Below are the maximum zone-centre phonon frequency without LO shift, formation energy, lattice thermal conductivity at 300 K and mean nearest-neighbour distance for 6 crystals of three elements. All values come from PET-MAD-S 1.6+D3(BJ) calculations that I ran in UPET 0.3.1.

```
crystal           max. phonon at Γ, no LO shift (cm⁻¹)  formation energy (eV/atom)  lattice thermal conductivity at 300 K (W/(m K))  mean nearest-neighbour distance (Å)
Al6As5P (P3m1)                                   447.3                      −0.605                                             61.3                                2.425
Ga6As5P (P3m1)                                   361.0                      −0.437                                             29.9                                2.417
In6As5P (P3m1)                                   312.7                      −0.357                                             21.0                                2.607
Mg3Te2Se (I-4m2)                                 311.7                      −1.183                                             11.1                                2.683
MgZnSe2 (P3m1)                                   301.8                      −1.141                                             15.6                                2.474
Zn2Cd3Te5 (R3m)                                  194.3                      −0.534                                              3.7                                2.716
```

No crystal in the table exceeds Al6As5P in lattice thermal conductivity at 300 K (61.3 W/(m K)), and none falls below Zn2Cd3Te5 (3.7 W/(m K)). Lattice thermal conductivity at 300 K and maximum zone-centre phonon frequency without LO shift broadly move together. Most crystals with a higher lattice thermal conductivity at 300 K also have a higher maximum zone-centre phonon frequency without LO shift. Not every crystal fits. Compared with Mg3Te2Se, MgZnSe2 has a higher lattice thermal conductivity at 300 K (15.6 W/(m K) versus 11.1 W/(m K)) but a lower maximum zone-centre phonon frequency without LO shift (301.8 cm⁻¹ versus 311.7 cm⁻¹). The 3 crystals that contain phosphorus have a mean lattice thermal conductivity at 300 K of 37.4 W/(m K). For the others the mean is 10.1 W/(m K).